The following 6 crystals of space group P3m1 were calculated with PBEsol. The program was VASP. The table shows their Grüneisen parameter, volume per atom and entropy at 298 K.

```
crystal   Grüneisen parameter at 300 K  volume per atom (Å³)  entropy at 298 K (J/(K·mol of atoms))
Al2BSb3                            0.6                  25.5                                     30
AlIn2As3                           0.5                  26.4                                     35
Si2Ge                              0.5                  20.8                                     24
AlB3P4                             0.1                  13.4                                     15
InBP2                              0.5                  17.7                                     24
LuCuS2                             1.6                  18.8                                     32
```

The volume per atom and the entropy at 298 K tend to rise together. Where the volume per atom is larger, the entropy at 298 K is mostly higher too. Not every pair follows this. Al2BSb3 has a volume per atom of 25.5 Å³, and LuCuS2 one of 18.8 Å³. The entropy at 298 K of Al2BSb3 is lower, however, at 30 J/(K·mol of atoms) compared with 32 J/(K·mol of atoms).